Table of heat capacity at 300 K, Young's modulus and basal-plane thermal expansion coefficient at 300 K for crystals of space group P4/nmm

Calculated values of heat capacity at 300 K, Young's modulus and basal-plane thermal expansion coefficient at 300 K are given for 8 crystals of space group P4/nmm. All calculations were carried out in UPET 0.3.1 at the PET-OMAD-S level.

```
crystal  isobaric heat capacity at 300 K (J/(K·mol of atoms))  Young's modulus (GPa)  basal-plane thermal expansion coefficient at 300 K (×10⁻⁶/K)
LiBeP                                                      20                 108.72                                                            18
KCdSb                                                      25                  32.34                                                            32
LiBeSb                                                     23                  55.73                                                            21
NaZnAs                                                     25                  57.05                                                            32
ZrSiO                                                      21                 273.68                                                            11
LiBeAs                                                     21                  87.48                                                            19
WMo                                                        24                 284.80                                                             5
CsLiSe                                                     24                  33.77                                                            32
```

Of all entries, WMo has the highest Young's modulus, at 284.80 GPa, and KCdSb the lowest, at 32.34 GPa. Crystals with a higher Young's modulus tend to have a smaller basal-plane thermal expansion coefficient at 300 K. Against this tendency, the basal-plane thermal expansion coefficient at 300 K of NaZnAs (32 ×10⁻⁶/K) is larger than that of LiBeSb (21 ×10⁻⁶/K), even though the Young's modulus of NaZnAs (57.05 GPa) is higher than that of LiBeSb (55.73 GPa). A mean Young's modulus of 71.42 GPa is obtained for the 4 crystals that contain lithium, compared with 161.97 GPa for the others. When one element is exchanged for the next heavier member of its group, as in LiBeP 108.72 GPa, LiBeAs 87.48 GPa, LiBeSb 55.73 GPa, the Young's modulus drops each time.